8 point defects in crystals that contain sulfur are listed below with their change in volume per atom, distance to the site's neighbours and maximum gap near the Fermi level. All values were calculated with PBE in Quantum ESPRESSO.

| crystal | crystal structure | defect | change in volume (%) | mean distance to neighbours (Å) | max. gap near the Fermi level (eV) |
|---|---|---|---|---|---|
| SrS | rock salt | Na-doped, cell of 32 atoms | -0.44 | 3.0588 | 2.6 |
| CdBiS2Br | C2/m | Cl-doped, cell of 30 atoms | 1.72 | 2.9154 | 1.6 |
| Zn3CdS4 | P-43m | Hg-doped, cell of 32 atoms | 1.81 | 2.5687 | 1.4 |
| ZnS | R3m | 8.33% Ga | 1.83 | 2.4542 | 1.5 |
| Zn3Cd3TeS5 | P3m1 | Cu-doped, cell of 36 atoms | -0.78 | 2.3930 | 0.6 |
| ZnCdSeS | R3m | 14.3% P | -0.42 | 2.3859 | 0.7 |
| CuSbS2 | Pnma | 25% Zn | 1.08 | 2.3648 | 0.2 |
| Cu2S3O12 | R-3 | Ni-doped, cell of 34 atoms | -2.95 | 1.9401 | 0.3 |

Of all entries, Na-doped SrS shows the largest maximum gap near the Fermi level (2.6 eV) and CuSbS2 with 25% Zn the smallest maximum gap near the Fermi level (0.2 eV). A larger maximum gap near the Fermi level mostly goes with a larger distance to the site's neighbours in this table. ZnS with 8.33% Ga runs against this: its maximum gap near the Fermi level is larger than that of Hg-doped Zn3CdS4 (1.5 eV against 1.4 eV), yet its distance to the site's neighbours is smaller (2.4542 Å against 2.5687 Å).